We consider 12 crystals of space group Amm2 that contain arsenic. Their maximum zone-centre phonon frequency without LO shift and density were computed in VASP at the PBEsol level and are listed below.

| crystal | max. phonon at Γ, no LO shift (cm⁻¹) | density (g/cm³) |
|---|---|---|
| AlIn3BiAs3 | 293.0 | 5.76 |
| Ga4Sb3As | 233.3 | 5.51 |
| Ga3InSbAs3 | 245.2 | 5.46 |
| Al2In2BiAs3 | 335.8 | 5.41 |
| Ga4SbAs3 | 255.3 | 5.38 |
| AlGaIn2Sb3As | 298.3 | 5.28 |
| Ga3AlAs4 | 362.5 | 4.89 |
| AlB3As4 | 664.5 | 4.68 |
| Al3BSb2As2 | 500.5 | 4.33 |
| GaAl3As4 | 376.0 | 4.09 |
| B4AsP2N | 909.1 | 3.78 |
| B4AsP3 | 790.4 | 3.63 |

Crystals with a higher density tend to have a lower maximum zone-centre phonon frequency without LO shift. The rule is not strict. AlIn3BiAs3 is an exception. Its density is higher than that of Ga3InSbAs3 (5.76 g/cm³ against 5.46 g/cm³). Yet its maximum zone-centre phonon frequency without LO shift, 293.0 cm⁻¹, is higher than that of Ga3InSbAs3, 245.2 cm⁻¹.